**Table of surface energy and mean nearest-neighbour distance for films with (0001) faces that contain oxygen**

Using SevenNet-l3i5 as implemented in SevenNet 0.13.0, the surface energy and mean nearest-neighbour distance of 11 films with (0001) faces that contain oxygen were calculated. The results are shown below.

```
crystal         crystal structure    film  surface energy (J/m²)  mean nearest-neighbour distance (Å)
Al2O3(0001)                  R-3c   4.4 Å                   1.64                                 1.75
GeO2(0001)                 P3_221   9.5 Å                   0.49                                 1.75
Ga2O3(0001)                  R-3c  11.2 Å                   0.86                                 1.90
MgTiO3(0001)                  R-3  18.5 Å                   0.99                                 1.91
TiZnO3(0001)                  R-3  18.8 Å                   0.46                                 1.91
Ti2O3(0001)                  R-3c   4.7 Å                   1.07                                 1.92
Mg2Pt3O8(0001)               R-3m   4.8 Å                   0.70                                 1.97
GaInO3(0001)                  R-3  18.8 Å                   0.98                                 2.01
MgSnO3(0001)                  R-3  14.1 Å                   0.84                                 2.03
Li2MnO2(0001)               P-3m1  20.9 Å                   0.48                                 2.04
In2O3(0001)                  R-3c   9.8 Å                   0.99                                 2.10
```

In this table, the surface energy and the mean nearest-neighbour distance show no clear relation to each other.